Below you will find 12 crystals of space group Pmm2. Their density and volume per atom were calculated with PET-MAD-S 1.6, and UPET was the program used. Strictly speaking, the mean atomic mass is not a result of these calculations but a value that follows from the formula.

\begin{tabular}{lrrr}
\hline
crystal & density (g/cm³) & volume per atom (Å³) & mean atomic mass (u) \\
\hline
Si3SnO8 & 5.163 & 8.9 & 28 \\
Si5Ge2Sn5 & 4.608 & 26.4 & 73 \\
Al2GaBN4 & 4.197 & 9.4 & 24 \\
Nb2O5 & 5.066 & 12.4 & 38 \\
Ti3TaSi3Ge & 6.609 & 15.1 & 60 \\
In12CuAg2Au & 7.935 & 24.3 & 116 \\
ZnCdTeSe & 5.577 & 28.6 & 96 \\
KLaTi2O6 & 5.153 & 11.9 & 37 \\
IrRu3 & 14.998 & 13.7 & 124 \\
Mg3SbAs & 3.401 & 26.3 & 54 \\
GeSn2Pb & 6.338 & 33.9 & 129 \\
MgCd2SnO4 & 5.756 & 15.6 & 54 \\
\hline
\end{tabular}

A quick scan shows that the volume per atom ranges from 8.9 Å³ for Si3SnO8 up to 33.9 Å³ for GeSn2Pb. One trend stands out: when the volume per atom is larger, the mean atomic mass is in most cases higher too. Exceptions do occur, such as Mg3SbAs compared with IrRu3. With 26.3 Å³ against 13.7 Å³, Mg3SbAs has the larger volume per atom, but its mean atomic mass (54 u) is lower than that of IrRu3 (124 u). Here is another way to group the data. Taking only the 4 crystals that contain oxygen, the mean volume per atom is 12.2 Å³. All the others give 22.2 Å³.